**Volume per atom, elastic constant C12 and minimum direct gap: calculated values for crystals of space group Pn-3m**

For 6 crystals of space group Pn-3m, the volume per atom, elastic constant C12 and minimum direct gap were calculated with LDA in VASP 6.6.1. The results are listed in the table below.

```
crystal,volume per atom (Å³),C12 (GPa),minimum direct gap (eV)
Ag2Se,28.02,52,1.48
Ag2S,24.29,63,1.75
Cu2Se,22.00,67,1.69
Na2O,19.77,37,0.65
Cu2S,18.74,83,1.33
Cu2O,12.19,142,0.69
```

Crystals with a higher elastic constant C12 tend to have a smaller volume per atom. Compare Ag2S (elastic constant C12 63 GPa, volume per atom 24.29 Å³) with Na2O (elastic constant C12 37 GPa, volume per atom 19.77 Å³). The elastic constant C12 is higher for Ag2S, but the volume per atom is larger, contrary to the tendency. The elastic constant C12 is highest for Cu2O (142 GPa) and lowest for Na2O (37 GPa).